Each of the 8 crystals of space group R3 in the table has been treated with MACE-MPA-0 in MACE, and the formation energy and elastic constant C12 given there are the results of these calculations.

| crystal | formation energy (eV/atom) | C12 (GPa) |
|---|---|---|
| GaCuSiSnO6 | -1.81 | 172 |
| GaIn2BiO6 | -1.66 | 127 |
| Mg2TiGeSe6 | -0.78 | 53 |
| Al3GaSe6 | -0.67 | 57 |
| Pt4SbAs7 | -0.50 | 84 |
| TiNi4Si3 | -0.49 | 141 |
| Ni4Si3Sn | -0.27 | 113 |
| Co3MoGe4 | -0.15 | 95 |

Ordering the crystals by formation energy does not bring any clear order into their values of elastic constant C12. Averaged over the 3 crystals that contain gallium, the formation energy is -1.38 eV/atom, whereas the others average -0.44 eV/atom. Within this set, Co3MoGe4 shows the highest formation energy and GaCuSiSnO6 the lowest.